For 11 crystals that contain hafnium, we calculated the minimum direct gap and effective hole mass with PBEsol+U in SIESTA, and the results are listed in the table. Keep in mind that the structures were not relaxed with the same method: the relaxation was done with PBE. Unlike the other columns, the mean atomic mass needs no calculation, since the formula alone fixes it.

```json
[
  {"crystal": "HfTi3O8", "structure": "P2/m", "mean atomic mass (u)": 37.5, "minimum direct gap (eV)": 2.20, "hole mass (mₑ)": 2.07},
  {"crystal": "ZrHfTi2O8", "structure": "I-4", "mean atomic mass (u)": 41.1, "minimum direct gap (eV)": 3.51, "hole mass (mₑ)": 1.77},
  {"crystal": "HfSn3O8", "structure": "P2/m", "mean atomic mass (u)": 55.2, "minimum direct gap (eV)": 1.06, "hole mass (mₑ)": 1.60},
  {"crystal": "ZrHfSi2O8", "structure": "I-4", "mean atomic mass (u)": 37.8, "minimum direct gap (eV)": 4.33, "hole mass (mₑ)": 1.53},
  {"crystal": "HfGe3O8", "structure": "P2/m", "mean atomic mass (u)": 43.7, "minimum direct gap (eV)": 1.02, "hole mass (mₑ)": 1.52},
  {"crystal": "ZrHf2SnO8", "structure": "Pmm2", "mean atomic mass (u)": 57.9, "minimum direct gap (eV)": 2.26, "hole mass (mₑ)": 1.44},
  {"crystal": "HfPbO3", "structure": "I4/m", "mean atomic mass (u)": 86.7, "minimum direct gap (eV)": 2.33, "hole mass (mₑ)": 1.24},
  {"crystal": "ZrHfGeO6", "structure": "P3m1", "mean atomic mass (u)": 48.7, "minimum direct gap (eV)": 2.11, "hole mass (mₑ)": 0.96},
  {"crystal": "ZrHfTiO6", "structure": "P3m1", "mean atomic mass (u)": 46.0, "minimum direct gap (eV)": 2.41, "hole mass (mₑ)": 0.70},
  {"crystal": "KHf2BiO6", "structure": "C2/m", "mean atomic mass (u)": 70.1, "minimum direct gap (eV)": 3.15, "hole mass (mₑ)": 0.69},
  {"crystal": "HfTi2Pb3O9", "structure": "P4mm", "mean atomic mass (u)": 69.3, "minimum direct gap (eV)": 2.74, "hole mass (mₑ)": 0.59}
]
```

As a rule, the crystals with a higher mean atomic mass have a smaller effective hole mass, though the rule is not strict. ZrHf2SnO8 and ZrHfTiO6 run against this: ZrHf2SnO8 has the higher mean atomic mass (57.9 u against 46.0 u), yet its effective hole mass is larger (1.44 mₑ against 0.70 mₑ). The largest effective hole mass in the table belongs to HfTi3O8, at 2.07 mₑ, and the smallest to HfTi2Pb3O9, at 0.59 mₑ.